# A look at band gaps in crystals of space group P3m1

For 11 crystals of space group P3m1, the band gaps listed here come from calculations with HSE06, carried out in VASP. The structures themselves were not optimized in this step but had already been relaxed with PBEsol. The mean atomic mass does not come from the calculations at all but simply from the composition in the formula.

| crystal | mean atomic mass (u) | band gap (eV) |
|---|---|---|
| ScBiO3 | 60 | 2.42 |
| YGaInN3 | 53 | 2.35 |
| ZrGeC2 | 47 | 2.00 |
| GaInN2 | 53 | 1.44 |
| Al3BAs2P2 | 38 | 1.41 |
| B3BiAs2 | 65 | 0.81 |
| SiGe15 | 70 | 0.65 |
| AlGa3SbAs3 | 73 | 0.38 |
| GaAgTe2 | 108 | 0.00 |
| SiGe2Sn | 73 | 0.00 |
| ZnGeAsP | 61 | 0.00 |

A near tie in mean atomic mass (60 u for ScBiO3, 61 u for ZnGeAsP) does not carry over to the band gap, which is 2.42 eV for ScBiO3 and 0.00 eV for ZnGeAsP. As a rule, crystals with a higher mean atomic mass here have a smaller band gap, though the pattern is not without exceptions.

The comparison between ScBiO3 and Al3BAs2P2 breaks the pattern. The mean atomic mass is 60 u for ScBiO3 and 38 u for Al3BAs2P2, but the band gap of ScBiO3, 2.42 eV, is larger than the 1.41 eV found for Al3BAs2P2. Another counterexample comes from SiGe15 and ZnGeAsP. Although SiGe15 has a higher mean atomic mass (70 u versus 61 u), its band gap is larger than that of ZnGeAsP, at 0.65 eV against 0.00 eV.